Here we give the band gap and formation energy for 15 crystals that contain aluminium. These are calculated values, obtained with PBEsol in Quantum ESPRESSO. Mean atomic masses were not computed in this study but derived from the formulas.

<table>
<tr><th>crystal</th><th>mean atomic mass (u)</th><th>band gap (eV)</th><th>formation energy (eV/atom)</th></tr>
<tr><td>ScAl2Ga3N6 (Cm)</td><td>33</td><td>2.72</td><td>-1.054</td></tr>
<tr><td>LiAlSn2O6 (R3)</td><td>37</td><td>2.51</td><td>-2.087</td></tr>
<tr><td>TaAlGe2O6 (Fm-3m)</td><td>45</td><td>2.01</td><td>-2.010</td></tr>
<tr><td>ZnAlGaO4 (R3m)</td><td>32</td><td>1.91</td><td>-2.104</td></tr>
<tr><td>Al6AsP5 (Cm)</td><td>33</td><td>1.35</td><td>-0.552</td></tr>
<tr><td>AlIn3Cd2O8 (R-3m)</td><td>52</td><td>1.14</td><td>-1.747</td></tr>
<tr><td>YAlInN3 (I4mm)</td><td>45</td><td>1.00</td><td>-0.831</td></tr>
<tr><td>YAlN2 (P4/nmm)</td><td>36</td><td>0.27</td><td>-1.392</td></tr>
<tr><td>Al6Ni (R-3m)</td><td>32</td><td>0.00</td><td>-0.129</td></tr>
<tr><td>TiAl3 (I4/mmm)</td><td>32</td><td>0.00</td><td>-0.421</td></tr>
<tr><td>V3AlC2 (P6_3/mmc)</td><td>34</td><td>0.00</td><td>-0.603</td></tr>
<tr><td>Al10GaInP6N6 (P1)</td><td>30</td><td>0.00</td><td>-0.629</td></tr>
<tr><td>Al4Ni3Cu (Cmmm)</td><td>43</td><td>0.00</td><td>-0.560</td></tr>
<tr><td>Al4P3N (Amm2)</td><td>27</td><td>0.00</td><td>-0.595</td></tr>
<tr><td>Al2Ni (Cmcm)</td><td>38</td><td>0.00</td><td>-0.340</td></tr>
</table>

- For the other crystals the mean band gap is 0.49 eV, whereas the 4 crystals that contain oxygen average 1.89 eV.
- On the whole, the larger the band gap, the lower the formation energy.
- The trend has exceptions. Al6AsP5 has a larger band gap than Al10GaInP6N6 (1.35 eV against 0.00 eV), yet its formation energy, -0.552 eV/atom, is higher than that of Al10GaInP6N6, -0.629 eV/atom.
- The tendency fails for ScAl2Ga3N6 and ZnAlGaO4 as well. Although ScAl2Ga3N6 is the one with the larger band gap, at 2.72 eV versus 1.91 eV, its formation energy of -1.054 eV/atom is higher than the -2.104 eV/atom of ZnAlGaO4.

As is usual for PBEsol, the calculated band gaps tend to be smaller than measured ones.